**Computed Young's modulus, transverse speed of sound and mean nearest-neighbour distance for crystals of three elements**

Below are 12 crystals of three elements. Their Young's modulus, transverse speed of sound and mean nearest-neighbour distance were calculated with SevenNet-l3i5. The program was SevenNet.

```
crystal           Young's modulus (GPa)  transverse speed of sound (km/s)  mean nearest-neighbour distance (Å)
W3SeO12 (R-3)                       203                             3.757                                1.876
Hf3VO8 (C2/m)                       227                             3.248                                2.020
TiMoN (C2)                          227                             3.450                                2.065
Ti3NbN4 (P4/mmm)                    312                             4.402                                2.122
HfTiN2 (C2/m)                       336                             3.643                                2.181
Nb2CO (R-3m)                         82                             1.949                                2.219
LuYO3 (P2/m)                        110                             2.269                                2.235
CoPt2Si6 (P-3m1)                     58                             1.619                                2.357
Al2Ni9Ge (P-3m1)                    202                             3.077                                2.515
Al3SbAs2 (Cm)                        69                             2.656                                2.536
MgSnAs2 (R3m)                        36                             1.773                                2.614
NaSnS2 (Imma)                        60                             2.497                                2.721
```

The mean nearest-neighbour distance ranges from 1.876 Å for W3SeO12 to 2.721 Å for NaSnS2. As a rule, a higher Young's modulus goes with a smaller mean nearest-neighbour distance in this table. Not every pair follows the trend. For HfTiN2, the Young's modulus is 336 GPa and the mean nearest-neighbour distance is 2.181 Å. For W3SeO12, they are 203 GPa and 1.876 Å. So HfTiN2 has the higher Young's modulus but the larger mean nearest-neighbour distance.